Here, 8 crystals that contain bismuth are listed with their volume per atom, density and formation energy. Each value was computed with AM05 in SIESTA.

\begin{tabular}{lrrr}
\hline
crystal & volume per atom (Å³) & density (g/cm³) & formation energy (eV/atom) \\
\hline
Ba6LiBiN2 (P-6m2) & 35.2 & 5.036 & -0.6777 \\
Ba3BiN (P6\_3/mmc) & 33.6 & 6.270 & -1.0172 \\
GeBi3 (Cm) & 31.3 & 9.270 & 0.1105 \\
CaBi2 (Cmcm) & 30.5 & 8.300 & -0.5998 \\
TlBiSeS (C2/m) & 28.4 & 7.659 & -0.4605 \\
InAgBi2 (Immm) & 27.5 & 9.658 & 0.1196 \\
Bi4P4TeS5 (P2/m) & 24.8 & 5.956 & 0.1046 \\
Ca2NbBiO6 (Amm2) & 21.2 & 3.750 & -2.4177 \\
\hline
\end{tabular}

InAgBi2 has a density of 9.658 g/cm³. This is the highest density in the table. Ca2NbBiO6 has the lowest density, at 3.750 g/cm³. The columns for density and formation energy show a trend. The formation energy mostly increases as the density increases. One exception can be seen when CaBi2 is compared with Bi4P4TeS5. CaBi2 has the higher density, 8.300 g/cm³ against 5.956 g/cm³. But its formation energy is lower, -0.5998 eV/atom against 0.1046 eV/atom.